**Crystals that contain ruthenium: calculated density, mean nearest-neighbour distance and density of states near the Fermi level**

For 9 crystals that contain ruthenium, the table reports density, mean nearest-neighbour distance and density of states near the Fermi level as obtained from calculations with r2SCAN. These calculations were carried out in the unnamed plane-wave code. The mean atomic mass is not a calculated result. It follows directly from the chemical formula.

| crystal | structure | mean atomic mass (u) | density (g/cm³) | mean nearest-neighbour distance (Å) | DOS within 0.2 eV of the Fermi level (states/eV per atom) |
|---|---|---|---|---|---|
| PtRu3 | P-6m2 | 125 | 14.8 | 2.63 | 0.8 |
| Rh2Ru5 | C2/m | 102 | 12.4 | 2.65 | 1.0 |
| RuMoN2 | P3m1 | 56 | 9.2 | 2.08 | 0.6 |
| Nb8Ru | I4/mmm | 94 | 9.0 | 2.80 | 0.9 |
| TiAl2Ru3 | P-3m1 | 68 | 8.2 | 2.58 | 0.6 |
| La2TiRuO6 | P4/mmm | 52 | 7.1 | 2.10 | 0.3 |
| Ti2RuC | P6_3/mmc | 52 | 6.9 | 2.25 | 0.7 |
| Ti2RuC2N | P-3m1 | 39 | 6.6 | 2.13 | 0.7 |
| Ga3RuC4 | Immm | 45 | 6.3 | 1.81 | 0.2 |

Crystals with a higher density of states near the Fermi level tend to have a larger mean nearest-neighbour distance. A counterexample is found in Ti2RuC2N and TiAl2Ru3. With 0.7 states/eV per atom against 0.6 states/eV per atom, Ti2RuC2N has the higher density of states near the Fermi level. With 2.13 Å against 2.58 Å, its mean nearest-neighbour distance is still smaller than that of TiAl2Ru3. Across the table, the density of states near the Fermi level is highest for Rh2Ru5 and lowest for Ga3RuC4. The two values are 1.0 states/eV per atom and 0.2 states/eV per atom.